**Calculated volume per atom, formation energy and transverse speed of sound, crystals that contain potassium**

The table below lists the volume per atom, formation energy and transverse speed of sound of 11 crystals that contain potassium, all calculated with PBEsol in VASP 6.6.1.

| crystal | volume per atom (Å³) | formation energy (eV/atom) | transverse speed of sound (km/s) |
|---|---|---|---|
| KLiTa2O6 (Fm-3m) | 12.44 | -2.70 | 4.221 |
| KLaZr2O6 (P4/mmm) | 13.92 | -3.30 | 3.986 |
| K2TaBiO6 (Amm2) | 13.71 | -1.95 | 3.392 |
| K2CdH4 (I4/mmm) | 15.97 | -0.13 | 2.365 |
| KScTe2 (R-3m) | 31.40 | -1.24 | 2.105 |
| K2CuP (Cmcm) | 25.42 | -0.32 | 2.067 |
| RbK3Cl4 (Pm-3m) | 31.76 | -1.98 | 2.049 |
| KCu2Se2 (I4/mmm) | 20.74 | -0.53 | 1.748 |
| Rb3KZnP2 (R3m) | 36.20 | -0.35 | 1.687 |
| K4I3F (Pm-3m) | 39.33 | -1.75 | 1.538 |
| CsKSe (half-Heusler) | 42.99 | -1.06 | 1.276 |

At the top of the range for transverse speed of sound stood KLiTa2O6 with 4.221 km/s, and at the bottom stood CsKSe with 1.276 km/s. A larger volume per atom tended to go with a lower transverse speed of sound in this table.

One case ran the other way: KScTe2, with the larger volume per atom (31.40 Å³ against 20.74 Å³ for KCu2Se2), had a transverse speed of sound of 2.105 km/s, higher than the 1.748 km/s of KCu2Se2. For the 3 crystals that contain oxygen, the mean transverse speed of sound came to 3.866 km/s. For the remaining crystals it came to 1.854 km/s.